## Summary of lattice parameter a, elastic constant C11 and elastic constant C12 for crystals of space group Pm-3m that contain boron

For 11 crystals of space group Pm-3m that contain boron, the lattice parameter a, elastic constant C11 and elastic constant C12 were calculated with PET-OMat-S, using UPET, and are summarised in the table.

| crystal | a (Å) | C11 (GPa) | C12 (GPa) |
|---|---|---|---|
| BaB6 | 4.28 | 365 | 7.85 |
| EuB6 | 4.16 | 411 | 14.55 |
| Sc3BBi | 4.69 | 183 | 25.01 |
| Sc3PbB | 4.68 | 191 | 28.23 |
| LaB6 | 4.15 | 459 | 28.50 |
| NdB6 | 4.13 | 437 | 29.91 |
| YB6 | 4.10 | 433 | 37.52 |
| YAg3B | 4.48 | 185 | 53.88 |
| AlFe3B | 3.80 | 387 | 58.52 |
| YPd3B | 4.32 | 221 | 97.61 |
| YRh3B | 4.20 | 337 | 101.59 |

Crystals with a higher elastic constant C11 tend to have a smaller lattice parameter a, though not without exceptions. An exception is seen for LaB6 and AlFe3B: LaB6 has the higher elastic constant C11 of the two (459 GPa against 387 GPa), yet its lattice parameter a is larger (4.15 Å against 3.80 Å). Of the crystals listed, Sc3BBi has the largest lattice parameter a, at 4.69 Å, and AlFe3B the smallest, at 3.80 Å.